# Computed longitudinal speed of sound and lattice parameter a across crystals of space group P-4m2

The table lists the longitudinal speed of sound and lattice parameter a of 13 crystals of space group P-4m2, calculated with Stillinger-Weber in LAMMPS 22 Jul 2025.

```
crystal   longitudinal speed of sound (km/s)  a (Å)
Hg4Te3Se                                 2.8  4.499
Cd4Te3Se                                 3.6  4.498
Hg6Te5S                                  2.9  4.487
Cd2TeSe                                  3.7  4.418
HgCdSe2                                  3.5  4.288
Zn6Te5S                                  4.1  4.222
Cd6SeS5                                  4.7  4.149
ZnCdSe2                                  4.2  4.148
Zn3CdSe4                                 4.3  4.083
Zn2TeS                                   5.2  4.081
CdZnS2                                   5.1  4.000
ZnHgS2                                   4.2  3.984
Zn6SeS5                                  5.1  3.861
```

Where the lattice parameter a is larger, the longitudinal speed of sound is mostly lower. Compare Cd6SeS5 with ZnHgS2: the lattice parameter a is 4.149 Å against 3.984 Å, so larger for Cd6SeS5, while the longitudinal speed of sound of Cd6SeS5 is higher, 4.7 km/s against 4.2 km/s. The highest longitudinal speed of sound belongs to Zn2TeS and the lowest longitudinal speed of sound to Hg4Te3Se. Averaged over the 4 crystals that contain mercury, the longitudinal speed of sound is 3.4 km/s. The remaining crystals average 4.4 km/s.